For this entry we calculated the volume per atom, density and formation energy of 13 crystals of two elements, using PET-MAD-S 1.6 as implemented in UPET 0.3.1.

\begin{tabular}{lrrr}
\hline
crystal & volume per atom (Å³) & density (g/cm³) & formation energy (eV/atom) \\
\hline
AlN (WC type) & 8.6 & 3.95 & -0.89 \\
Ru2W (I4/mmm) & 14.4 & 14.83 & 0.13 \\
WP2 (Cmc2\_1) & 14.8 & 9.19 & -0.40 \\
AuSi4 (Ccce) & 16.1 & 6.39 & 0.38 \\
WAs2 (C2/m) & 17.1 & 10.77 & -0.08 \\
Al7In (R-3m) & 17.2 & 3.66 & 0.07 \\
PtAs (NiAs type) & 17.7 & 12.63 & -0.29 \\
NbIn (I4\_1/amd) & 19.7 & 8.76 & 0.01 \\
Al2Sn (Immm) & 19.7 & 4.84 & 0.22 \\
NaN3 (I4/mcm) & 20.2 & 1.33 & 1.20 \\
OsTe2 (Pa-3) & 22.4 & 11.00 & -0.14 \\
YSe (rock salt) & 23.9 & 5.83 & -2.03 \\
PbSe (CsCl type) & 26.6 & 8.92 & -0.42 \\
\hline
\end{tabular}

The largest volume per atom belongs to PbSe, with 26.6 Å³, and the smallest volume per atom to AlN, with 8.6 Å³. Knowing the density of a crystal here does not tell you much about its volume per atom. Density is the mean atomic mass divided by the volume per atom. With the mass in u and the volume in Å³, multiplying by 1.6605 gives the density in g/cm³. Split the table in two: the 3 crystals that contain aluminium average 15.2 Å³ in volume per atom, and the rest average 19.3 Å³.